**Table of electron affinity and minimum direct gap for sheets that contain aluminium**

For 7 sheets that contain aluminium, the electron affinity and minimum direct gap were calculated with PBE+D3(BJ) using the unnamed plane-wave code, and the results are given below.

| crystal | form | electron affinity (eV) | minimum direct gap (eV) |
|---|---|---|---|
| Li3AlGa2S6 | 2 layers | 4.50 | 2.390 |
| AlGaTe2 | 2 layers | 3.83 | 1.808 |
| AlBr3 | 3 layers | 3.19 | 3.796 |
| Al2SeS | 2 layers | 4.16 | 2.544 |
| AlHO2 | 4 layers | 1.25 | 4.499 |
| AlCl3 | 2 layers | 2.50 | 5.373 |
| MgAl2H8 | 3 layers | 3.23 | 4.833 |

Crystals with a larger electron affinity tend to have a smaller minimum direct gap. One deviation is found for Li3AlGa2S6 and AlGaTe2. The electron affinity is 4.50 eV for Li3AlGa2S6 and 3.83 eV for AlGaTe2, while the minimum direct gap is 2.390 eV and 1.808 eV, so the minimum direct gap of Li3AlGa2S6 is larger despite its larger electron affinity.